For 9 crystals of space group Imm2, the shear modulus and bulk modulus were calculated with PET-MAD-S 1.6. The calculations were run in UPET 0.3.1, and the results are collected in the table below.

```
crystal     shear modulus (GPa)  bulk modulus (GPa)
GeSn3Pb2                     17               40.14
Ga4InSb3P2                   33               55.86
GaIn2Sb2As                   23               56.28
In5AsP4                      29               62.62
Al2InAsP2                    38               70.54
Al3AsP2                      45               75.11
Al5P4N                       59               94.54
In2MoB2                      44              103.65
Ta2NbWO8                    104              249.14
```

In general, the shear modulus rises with the bulk modulus, though not in every case. The tendency does not hold for GaIn2Sb2As and Ga4InSb3P2: GaIn2Sb2As has the higher bulk modulus, 56.28 GPa against 55.86 GPa, but a lower shear modulus, 23 GPa against 33 GPa. The shear modulus ranges from 17 GPa for GeSn3Pb2 to 104 GPa for Ta2NbWO8.